Below you will find 8 tin vacancies in crystals that contain carbon, together with their outward shift of the neighbours, maximum shift of a host atom and defect formation energy. These numbers were calculated using VASP and PBE.

| crystal | crystal structure | defect | mean outward shift of neighbours (Å) | max. shift of a host atom (Å) | defect formation energy (eV) |
|---|---|---|---|---|---|
| TaSiSnC | Pmm2 | Sn vacancy, cell of 31 atoms | -0.5 | 1.5 | -0.022 |
| Si2GeSnC2 | P3m1 | Sn vacancy, cell of 23 atoms | 0.0 | 0.5 | 3.593 |
| SnC | zinc blende | Sn vacancy, cell of 31 atoms | 0.2 | 0.2 | 5.974 |
| Si3Sn2C5 | Cm | Sn vacancy (site 1 of 2), cell of 29 atoms | 0.1 | 0.2 | 4.924 |
| Si2SnC3 | P3m1 | Sn vacancy (site 2 of 2), cell of 35 atoms | -0.1 | 0.2 | 4.571 |
| Si4SnC5 | R3m | Sn vacancy, cell of 39 atoms | 0.0 | 0.2 | 3.691 |
| SiSnC2 | P3m1 | Sn vacancy (site 1 of 2), cell of 31 atoms | 0.1 | 0.2 | 4.738 |
| TaSi3SnC3 | Pmm2 | Sn vacancy, cell of 31 atoms | 0.0 | 0.2 | 2.692 |

The outward shift of the neighbours and the defect formation energy tend to rise together in this table, although not without exception. Not every pair follows this. The defect formation energy of the Sn vacancy in Si2GeSnC2 (3.593 eV) is lower than that of the Sn vacancy in Si2SnC3 (4.571 eV), even though the Sn vacancy in Si2GeSnC2 has a larger outward shift of the neighbours, 0.0 Å against -0.1 Å.